GPAW calculations with PBEsol gave the minimum direct gap and surface energy of the 9 films with (010) faces tabulated below.

```
crystal,crystal structure,film,minimum direct gap (eV),surface energy (J/m²)
TiO2(010),P2_1/c,4.9 Å,2.89,1.790
Ag2Se(010),Cmcm,11.6 Å,0.72,0.225
GaAgAsBr(010),Cc,4.2 Å,2.14,0.185
TaNO(010),P2_1/c,7.5 Å,0.68,3.318
LiGaS2(010),Pna2_1,7.9 Å,2.90,0.529
Na2Zn2S3(010),P2_1/c,7.1 Å,2.40,0.386
AlBN2(010),Cm,4.0 Å,1.06,2.737
GeSnTeSe(010),Cm,10.4 Å,0.56,0.350
BaTiAg2Se4(010),I222,11.2 Å,0.68,0.195
```

The surface energy ranges from 0.185 J/m² for GaAgAsBr(010) to 3.318 J/m² for TaNO(010). No clear link between minimum direct gap and surface energy appears here. Crystals that contain silver (3 in the table) average 0.202 J/m² in surface energy, the remaining ones 1.518 J/m². Similar minimum direct gap does not imply similar surface energy: TiO2(010) and LiGaS2(010) have 2.89 eV and 2.90 eV but 1.790 J/m² and 0.529 J/m².